## The mean nearest-neighbour distance and formation energy of crystals that contain germanium

For 11 crystals that contain germanium, the mean nearest-neighbour distance and formation energy were calculated with r2SCAN, using the unnamed code, and are collected in the table below. Unlike the other columns, the mean atomic mass comes from the formula alone and was not calculated.

```
crystal        structure  mean nearest-neighbour distance (Å)  mean atomic mass (u)  formation energy (eV/atom)
SiGe4C7               Cm                               1.7445                 33.56                       0.805
LiGaGe            P6_3mc                               2.5916                 49.76                      -0.319
SrAl3Ge3Pb2H3         R3                               2.1099                 66.99                      -0.109
Si3Ge5Sn2          I-4m2                               2.4675                 68.48                       0.068
TiPdGe             P-62m                               2.5618                 75.64                      -0.714
SiGe5Sn2             R3m                               2.5027                 78.58                       0.079
ZnAu2GeS4          I-42m                               2.3299                 82.52                      -0.294
Pd4SiGe3          P2_1/m                               2.4798                 83.96                      -0.441
Ba2MgInSiGe           Cm                               2.9724                 85.75                      -0.502
YGeSbTe4           I-4m2                               3.0434                113.39                      -0.537
Ge5Pb3               R3m                               2.6342                123.09                       0.188
```

The mean nearest-neighbour distance ranges from 1.7445 Å for SiGe4C7 to 3.0434 Å for YGeSbTe4. On the whole, the mean nearest-neighbour distance and the mean atomic mass rise together: where the mean nearest-neighbour distance is larger, the mean atomic mass is mostly higher too. Compare LiGaGe with ZnAu2GeS4: the mean nearest-neighbour distance is larger for LiGaGe (2.5916 Å) than for ZnAu2GeS4 (2.3299 Å), while the mean atomic mass of LiGaGe (49.76 u) is lower than that of ZnAu2GeS4 (82.52 u). This is an exception to the tendency.